Calculations with RPBE in VASP yield the density and volume per atom of the 11 crystals of space group Pm-3n in the table. The column of mean atomic mass is derived from the formula rather than calculated.

| crystal | density (g/cm³) | mean atomic mass (u) | volume per atom (Å³) |
|---|---|---|---|
| Sr | 2.47 | 88 | 58.9 |
| Al | 2.60 | 27 | 17.2 |
| C | 2.69 | 12 | 7.4 |
| P | 3.46 | 31 | 14.8 |
| Ti | 4.40 | 48 | 18.1 |
| Ge | 5.90 | 73 | 20.4 |
| Zn | 6.75 | 65 | 16.1 |
| Mn | 8.28 | 55 | 11.0 |
| Ag | 9.28 | 108 | 19.3 |
| Bi | 10.38 | 209 | 33.4 |
| Ta | 15.78 | 181 | 19.0 |

Where the volume per atom is larger, the mean atomic mass is mostly higher too. A counterexample is Al, whose volume per atom of 17.2 Å³ is larger than the 11.0 Å³ of Mn, while its mean atomic mass, 27 u, is lower than the 55 u found for Mn.